Crystals of four elements: band gap and density from calculations

Each row is one of 9 crystals of four elements, and the columns give the band gap and density. The numbers are calculated, using r2SCAN+D3(BJ) as implemented in VASP.

\begin{tabular}{lrrr}
\hline
crystal & structure & band gap (eV) & density (g/cm³) \\
\hline
Bi5SbTe4S5 & Cm & 0.545 & 6.788 \\
ReWSe2S2 & Pm & 0.000 & 8.570 \\
TaNb3TeS7 & Cm & 0.000 & 5.479 \\
AlGaSbP & P3m1 & 0.000 & 4.251 \\
Ta2W2TeSe7 & Pm & 0.000 & 8.899 \\
Ba6AgBiN2 & P-6m2 & 0.000 & 5.843 \\
InB5P3N3 & P3m1 & 0.000 & 4.174 \\
ZnHgBiI & P3m1 & 0.000 & 7.072 \\
ReW3Te4S4 & Pm & 0.000 & 8.573 \\
\hline
\end{tabular}

In this table there is no clear connection between the band gap and the density. Averaged over the 3 crystals that contain tungsten, the density is 8.681 g/cm³. Over the remaining crystals it is 5.601 g/cm³.